## Calculated volume per atom and density for crystals of the CsCl type

For 13 crystals of the CsCl type, the volume per atom and density were calculated at the PBEsol+D3(BJ)+ATM level using GPAW. The results are collected in the following table. Note on the columns: the mean atomic mass is obtained from the formula, not from the calculations.

| crystal | mean atomic mass (u) | volume per atom (Å³) | density (g/cm³) |
|---|---|---|---|
| AlNi | 42.8 | 11.5 | 6.19 |
| AlCu | 45.3 | 12.6 | 5.96 |
| TiNi | 53.3 | 12.8 | 6.93 |
| AlRh | 64.9 | 12.9 | 8.33 |
| TiRh | 75.4 | 14.2 | 8.82 |
| NbRu | 97.0 | 15.1 | 10.67 |
| InRh | 108.9 | 15.9 | 11.39 |
| AlIr | 109.6 | 13.1 | 13.89 |
| InPd | 110.6 | 16.6 | 11.06 |
| AlAu | 112.0 | 15.7 | 11.88 |
| TaRu | 141.0 | 15.2 | 15.40 |
| RbAu | 141.2 | 29.9 | 7.85 |
| TlI | 165.6 | 33.3 | 8.26 |

The volume per atom is largest for TlI and smallest for AlNi, at 33.3 Å³ and 11.5 Å³ respectively. As a rule, though not without exception, a crystal with a larger volume per atom also has a higher mean atomic mass. Compare NbRu and AlIr: the volume per atom is 15.1 Å³ for NbRu and 13.1 Å³ for AlIr, so NbRu has the larger volume per atom. Its mean atomic mass, however, is lower: 97.0 u against 109.6 u. Another counterexample follows from the values for InRh and TaRu. The volume per atom is 15.9 Å³ for InRh and 15.2 Å³ for TaRu, and the mean atomic mass is 108.9 u for InRh and 141.0 u for TaRu, so InRh has the larger volume per atom but its mean atomic mass is lower. For the 5 entries that contain aluminium, the volume per atom averages 13.2 Å³. For all other entries it averages 19.1 Å³.